# Calculated band gaps of crystals of three elements

Using VASP with mBJ, the band gaps were calculated for 9 crystals of three elements, and the table below gives the values. Prior to the calculations reported here, each structure was relaxed with PBEsol. Derived from the formula alone, the mean atomic mass is not a calculated result.

| crystal | mean atomic mass (u) | band gap (eV) |
|---|---|---|
| VBC2 (P6_3mc) | 21.4 | 0.000 |
| Hg4Se3S (P-43m) | 133.9 | 0.186 |
| ZnHg4Te5 (P1) | 150.6 | 0.394 |
| Ta3VO10 (Pm) | 53.8 | 1.389 |
| CsAuTe (Pmma) | 152.5 | 1.746 |
| Ba2TeSe (P4/mmm) | 120.3 | 2.427 |
| Ta3VO10 (P-4) | 53.8 | 2.865 |
| NbInO4 (Cmmm) | 45.3 | 3.129 |
| ScTaO4 (P2_1) | 48.3 | 4.437 |

No clear relation between mean atomic mass and band gap appears in this table. At one end of the range lies ScTaO4, with a band gap of 4.437 eV. At the other lies VBC2, with 0.000 eV.